The following table summarises calculated band gap, lattice parameter b, lattice parameter a and density for 8 crystals of space group P2_12_12_1, obtained with PBE in VASP 6.6.1. Band gaps calculated with PBE are usually smaller than the measured ones.

| crystal | band gap (eV) | b (Å) | a (Å) | density (g/cm³) |
|---|---|---|---|---|
| TeO2 | 2.893 | 5.1110 | 4.476 | 5.253 |
| Ag2Se | 0.000 | 7.0825 | 4.528 | 7.939 |
| AlH3O3 | 5.729 | 5.1561 | 5.116 | 2.694 |
| PdPBr | 0.149 | 6.7230 | 5.767 | 5.516 |
| Rb2SnO2 | 2.225 | 7.6501 | 5.897 | 4.128 |
| PdAsBr | 0.000 | 6.3681 | 6.067 | 6.304 |
| Cu3BiS3 | 0.651 | 7.7193 | 6.888 | 5.952 |
| AlH3Se3 | 1.650 | 6.9812 | 6.978 | 3.655 |

Among all entries, the highest density is found for Ag2Se and the lowest density for AlH3O3, with values of 7.939 g/cm³ and 2.694 g/cm³ respectively. The band gap and the density broadly move in opposite directions. Where the band gap is larger, the density is usually lower. The trend does not hold for every pair. For TeO2 the band gap is 2.893 eV, larger than the 1.650 eV of AlH3Se3, but the density of TeO2 is 5.253 g/cm³, which is higher than the 3.655 g/cm³ found for AlH3Se3.